## A computational survey of surface energy and mean nearest-neighbour distance in films that contain boron

The following table summarizes calculated surface energy and mean nearest-neighbour distance for 17 films that contain boron. The calculations employed SevenNet-l3i5 as implemented in SevenNet.

```
crystal	crystal structure	film	surface energy (J/m²)	mean nearest-neighbour distance (Å)
Fe2MoB4(001)	Immm	12.5 Å	2.407	1.95
LuNi2B2C(100)	I4/mmm	5.2 Å	1.931	1.82
BN(110)	zinc blende	7.6 Å	2.198	1.51
FeB4(001)	Pnnm	6.0 Å	3.115	1.78
LiGeBO4(100)	I-4	4.6 Å	0.628	1.54
AlBAs2(11-20)	R3m	5.6 Å	0.394	2.10
LaNiBN(100)	P4/nmm	7.4 Å	1.252	1.86
AlBN2(010)	Cm	5.4 Å	1.501	1.57
InAg2BS4(100)	I-4	5.5 Å	0.297	2.15
ZrB2(11-20)	P6/mmm	4.7 Å	2.577	2.00
Ta2BP(11-20)	R-3m	10.0 Å	2.025	2.29
Al2B2SbAs3(010)	Cm	9.3 Å	0.544	2.20
TiB(001)	Pnma	4.5 Å	2.612	1.95
FeCoB2(010)	Pmc2_1	11.7 Å	2.550	1.94
CoReB(100)	Pnma	5.6 Å	3.249	2.13
NbB2(11-20)	P6/mmm	9.3 Å	1.966	1.98
W2B(101)	I4/mcm	5.4 Å	3.756	2.29
```

For the crystals listed, the surface energy shows no evident dependence on the mean nearest-neighbour distance.